# Crystals of two elements: minimum optical phonon frequency, transverse speed of sound and estimated Vickers hardness

The table below lists the minimum optical phonon frequency, transverse speed of sound and estimated Vickers hardness of 7 crystals of two elements, all calculated with r2SCAN in VASP.

| crystal | structure | min. optical phonon at Γ (cm⁻¹) | transverse speed of sound (km/s) | estimated Vickers hardness (GPa) |
|---|---|---|---|---|
| InP | P4_2/mnm | 18 | 2.3 | 3.58 |
| SiGe | wurtzite | 79 | 4.0 | 9.59 |
| Si7Ge | Pm | 91 | 5.0 | 10.16 |
| Si7Ge | P-4m2 | 105 | 5.0 | 10.28 |
| GaN | P4_2/mnm | 23 | 3.9 | 13.44 |
| SnC | P6_3mc | 78 | 3.7 | 14.18 |
| GeC | P3m1 | 105 | 5.2 | 24.42 |

Crystals with a higher transverse speed of sound tend to have a higher minimum optical phonon frequency as well. One exception is GaN. Its transverse speed of sound of 3.9 km/s is higher than the 3.7 km/s of SnC, but its minimum optical phonon frequency, at 23 cm⁻¹, is lower than that of SnC, at 78 cm⁻¹. On average, the minimum optical phonon frequency is 95 cm⁻¹ for the 4 crystals that contain germanium and 40 cm⁻¹ for the remaining ones.